**A table of mean nearest-neighbour distance, density and band gap for crystals of space group C2**

In this section we turn to 6 crystals of space group C2, whose mean nearest-neighbour distance, density and band gap were calculated with r2SCAN+D3(BJ) using GPAW and are set out in the table below. Of the quantities in the table, only the mean atomic mass is not a calculated result, being given by the formula of each crystal.

| crystal | mean nearest-neighbour distance (Å) | density (g/cm³) | band gap (eV) | mean atomic mass (u) |
|---|---|---|---|---|
| Te5Se | 2.73 | 6.1 | 0.40 | 119 |
| Te2Se | 2.64 | 6.0 | 0.52 | 111 |
| TeSe2 | 2.48 | 5.5 | 0.76 | 95 |
| ZrTiI8 | 2.72 | 4.9 | 1.30 | 115 |
| Sb2I2F11 | 1.98 | 4.5 | 0.00 | 47 |
| Si3GeC2O4 | 1.72 | 3.8 | 2.97 | 24 |

Among these crystals the mean nearest-neighbour distance is largest for Te5Se, at 2.73 Å, and smallest for Si3GeC2O4, at 1.72 Å. Here the mean nearest-neighbour distance and the mean atomic mass place the crystals in precisely the same sequence.